The table lists 9 films with (110) faces with their mean nearest-neighbour distance and surface energy, calculated with PET-MAD-S 1.6 in UPET 0.3.1.

```
crystal	crystal structure	film	mean nearest-neighbour distance (Å)	surface energy (J/m²)
SrGeF6(110)	Fm-3m	14.9 Å	1.8689	0.609
MgF2(110)	rutile	16.4 Å	1.9553	0.781
TiN(110)	rock salt	5.9 Å	2.0115	3.079
Sc3In2N5(110)	I4/mmm	4.5 Å	2.1817	1.133
Li2S(110)	antifluorite	10.1 Å	2.4161	0.606
SnP(110)	I4mm	8.1 Å	2.5839	0.528
Na2Mg2SbAs(110)	Pmma	4.5 Å	2.6920	0.507
Li(110)	bcc	4.9 Å	2.8842	0.515
TlI(110)	rock salt	12.6 Å	3.4221	0.180
```

- Among these crystals, SrGeF6(110) has the smallest mean nearest-neighbour distance, 1.8689 Å, while that of TlI(110) is largest, 3.4221 Å.
- The surface energy and the mean nearest-neighbour distance tend to move in opposite directions: a higher surface energy usually means a smaller mean nearest-neighbour distance.
- The tendency does not hold for TiN(110) and SrGeF6(110). Although TiN(110) has the higher surface energy, 3.079 J/m² compared with 0.609 J/m², its mean nearest-neighbour distance of 2.0115 Å is larger than the 1.8689 Å of SrGeF6(110).